The table lists the distance to the site's neighbours, density of states near the Fermi level and substitution energy of 13 point defects in crystals that contain silicon. All values were calculated with PBEsol in the unnamed code.

\begin{tabular}{lrrrrr}
\hline
crystal & crystal structure & defect & mean distance to neighbours (Å) & DOS within 0.4 eV of the Fermi level (states/eV per atom) & substitution energy (eV) \\
\hline
UOs2Si2 & I4/mmm & Sb-doped, cell of 40 atoms & 2.56 & 1.232 & 2.20 \\
Sc5Si3 & P6\_3/mcm & Ti-doped, cell of 48 atoms & 2.74 & 0.725 & 0.19 \\
Ni3Si & Cu3Au type & Bi-doped, cell of 32 atoms & 2.58 & 0.592 & 3.19 \\
CoSi2 & fluorite & Na-doped, cell of 24 atoms & 2.44 & 0.431 & 3.52 \\
ThLaPt4Si4 & Cmmm & As-doped, cell of 30 atoms & 2.77 & 0.421 & 0.14 \\
VSiC2 & P3m1 & Bi-doped, cell of 48 atoms & 2.31 & 0.376 & 3.69 \\
NiSi2 & fluorite & Pb-doped, cell of 48 atoms & 2.70 & 0.375 & 6.20 \\
Ta5Si3 & I4/mcm & In-doped, cell of 32 atoms & 2.84 & 0.344 & 2.05 \\
BaPtSi3 & I4mm & Au-doped, cell of 25 atoms & 2.56 & 0.316 & 1.12 \\
TiSi2 & Cmcm & Nb-doped, cell of 30 atoms & 2.68 & 0.306 & 0.45 \\
Si5Ge6Pb & P3m1 & Bi-doped, cell of 36 atoms & 2.86 & 0.276 & 0.99 \\
WSi2 & I4/mmm & Al-doped, cell of 27 atoms & 2.65 & 0.187 & 3.23 \\
Si3Ge3SnC & Pmm2 & B-doped, cell of 32 atoms & 2.08 & 0.155 & -0.96 \\
\hline
\end{tabular}

A crystal's substitution energy gives no clear hint of its density of states near the Fermi level in this set.